### Crystals that contain aluminium: density and volume per atom

Below are 15 crystals that contain aluminium. The density and volume per atom shown for them are PET-OMat-S results from UPET. The mean atomic mass is not a calculated result. It follows directly from the formula.

| crystal | structure | density (g/cm³) | mean atomic mass (u) | volume per atom (Å³) |
|---|---|---|---|---|
| AlSn2 | I4/mmm | 6.01 | 88 | 24.33 |
| AlGaIn2SbAs3 | Cm | 4.95 | 84 | 28.20 |
| AlIn | Fd-3m | 5.20 | 71 | 22.64 |
| Al3InAs4 | Amm2 | 4.12 | 62 | 24.94 |
| Al9Pt2 | P2_1/c | 5.71 | 58 | 16.73 |
| Nb2Al3Cu | P6_3/mmc | 5.97 | 55 | 15.31 |
| Al7Sb4P3 | Imm2 | 3.53 | 55 | 25.84 |
| Li2AlGaSe4 | Pc | 3.71 | 53 | 23.87 |
| Al3Ga3Fe2 | P2/m | 5.25 | 50 | 15.88 |
| Ba2VAlO6 | Pmm2 | 5.84 | 45 | 12.75 |
| AlBSbN | P3m1 | 4.85 | 43 | 14.85 |
| TiAl3Ni2 | P4/mmm | 5.10 | 41 | 13.37 |
| ScAlInN3 | Cm | 4.68 | 38 | 13.51 |
| ZnBe2Al2Cu | Pm | 4.09 | 33 | 13.60 |
| AlInBN3 | P3m1 | 5.00 | 32 | 10.78 |

AlGaIn2SbAs3 has the largest volume per atom here, 28.20 Å³. AlInBN3 has the smallest, 10.78 Å³. Put the mean atomic mass next to the volume per atom. Where the mean atomic mass is higher, the volume per atom is mostly larger as well.

AlIn and Al7Sb4P3 break the pattern. The mean atomic mass of AlIn is higher: 71 u against 55 u. But its volume per atom is smaller: 22.64 Å³ against 25.84 Å³. Group the crystals. The 3 that contain nitrogen have a mean volume per atom of 13.05 Å³. The remaining ones have a mean of 19.79 Å³.